Band gaps across crystals of four elements

The numbers below are calculated, not measured: band gaps for 14 crystals of four elements, obtained with HSE06+D3(BJ) in VASP. The crystal structures were relaxed beforehand with PBEsol, not with the method used for these values. Unlike the other columns, the mean atomic mass is simply worked out from the formula.

| crystal | mean atomic mass (u) | band gap (eV) |
|---|---|---|
| BiSbTe2S (Cm) | 123.6 | 0.53 |
| CdHgSeS (P3m1) | 106.0 | 0.81 |
| LaAgTeO (P3m1) | 97.6 | 0.38 |
| Al2Ga3InSb6 (P3m1) | 92.4 | 0.71 |
| AlInSbAs (P3m1) | 84.6 | 0.17 |
| GaInSbP (R3m) | 84.3 | 0.78 |
| AlGaSbAs (R3m) | 73.3 | 1.14 |
| Al3Sb3As4P2 (Cm) | 67.3 | 0.41 |
| AlBSbAs (R3m) | 58.6 | 1.29 |
| Cs2LiGaF6 (P-3m1) | 45.6 | 8.79 |
| CaGaSiH (P3m1) | 34.7 | 0.63 |
| Si2GeSnO8 (Pmmm) | 31.3 | 4.27 |
| SiGeN2O (Cm) | 28.9 | 5.21 |
| SiGeN2O (P2_1) | 28.9 | 5.44 |

If you sort by band gap, Cs2LiGaF6 comes out on top with 8.79 eV and AlInSbAs at the bottom with 0.17 eV. There is a general tendency for the band gap to be smaller when the mean atomic mass is higher, but it is a tendency, not a strict rule. CdHgSeS and Al3Sb3As4P2 go against the trend. The mean atomic mass is higher for CdHgSeS (106.0 u versus 67.3 u), but the band gap of CdHgSeS (0.81 eV) is larger than that of Al3Sb3As4P2 (0.41 eV). We see the same kind of exception with AlGaSbAs and CaGaSiH. Although the mean atomic mass of AlGaSbAs is higher (73.3 u against 34.7 u), its band gap is larger: 1.14 eV for AlGaSbAs versus 0.63 eV for CaGaSiH. If you take the 3 entries that contain germanium, their band gap averages 4.97 eV. For the others the average is 1.42 eV.